**Crystals of space group Cm and their calculated band gap, density and mean nearest-neighbour distance**

For 20 crystals of space group Cm, we calculated the band gap, density and mean nearest-neighbour distance with r2SCAN, using the unnamed code. The results are collected in the table below. The mean atomic mass is given for reference and follows from the formula, not from the calculations.

```
crystal,band gap (eV),density (g/cm³),mean nearest-neighbour distance (Å),mean atomic mass (u)
Al4SbN3,0.000,3.80,1.969,34
B4As3P,1.244,4.72,2.017,37
Ga2AsN,0.813,5.85,2.088,57
WMoN2,0.000,12.66,2.151,77
AlIn3P2N2,0.000,5.05,2.158,58
HfTi2Nb3C5N,0.000,7.88,2.177,52
TaNb2N3,0.591,10.44,2.215,68
AlIn2BAs4,0.000,5.12,2.327,71
Ge2Sn3C,0.000,5.89,2.388,86
AlIn3AsP3,1.389,4.49,2.456,67
Al6Sb3AsP2,0.902,3.65,2.467,55
Na2LiTaSe3S,3.061,2.69,2.484,63
Zr2HfTiSi8,0.000,5.48,2.537,53
Ga6Sb5P,0.000,5.37,2.556,88
Ni2Pt3Ir5,0.000,19.77,2.623,166
Mg2Cd2Te3S,1.661,4.55,2.656,86
Cd3HgSe4,0.579,6.10,2.658,107
MgZn2Te3,1.829,4.91,2.672,90
HfTi,0.000,9.45,2.966,113
ZrHf3Pb8,0.000,12.57,3.084,190
```

- The largest mean nearest-neighbour distance in the table belongs to ZrHf3Pb8 (3.084 Å), and the smallest to Al4SbN3 (1.969 Å).
- A higher mean atomic mass is mostly accompanied by a larger mean nearest-neighbour distance in this set, though not in every case.
- An example that departs from the trend is WMoN2. Its mean atomic mass of 77 u lies above the 53 u of Zr2HfTiSi8, yet its mean nearest-neighbour distance is smaller: 2.151 Å against 2.537 Å.